# Crystals of space group I-4m2: Fermi velocity and density of states near the Fermi level

We ran PBE calculations in GPAW for 13 crystals of space group I-4m2. The table shows the resulting Fermi velocity and density of states near the Fermi level. Geometries were taken from an earlier relaxation with PBEsol. The mean atomic mass is not a calculated result. It follows from the formula.

```
crystal	mean Fermi velocity (×10⁵ m/s)	mean atomic mass (u)	DOS within 0.2 eV of the Fermi level (states/eV per atom)
CdTe	10.582	120	0.3
HgTe	11.170	164	0.4
SiSn	12.527	73	0.4
InSi	10.310	71	0.5
NbAl2Ru	3.737	62	0.5
NbAl2Ir	3.277	85	0.6
NbRuGe2	3.989	85	0.8
NbAl2Co	2.718	51	0.8
NbAl2Ni	2.963	51	0.8
MnFeNi2	2.442	57	0.9
Ti2NiSi	2.138	46	1.0
AlCoNiRh	2.615	62	1.0
AlCoNiCu	1.849	52	1.2
```

The density of states near the Fermi level is highest for AlCoNiCu, with 1.2 states/eV per atom, and lowest for CdTe, with 0.3 states/eV per atom. Crystals with a higher Fermi velocity mostly have a lower density of states near the Fermi level.

The trend fails for NbRuGe2 and NbAl2Ir. NbRuGe2 has the higher Fermi velocity of the two, 3.989 ×10⁵ m/s against 3.277 ×10⁵ m/s. Still, its density of states near the Fermi level is higher, at 0.8 states/eV per atom against 0.6 states/eV per atom. The mean density of states near the Fermi level is 1.0 states/eV per atom for the 5 crystals that contain nickel and 0.5 states/eV per atom for the rest.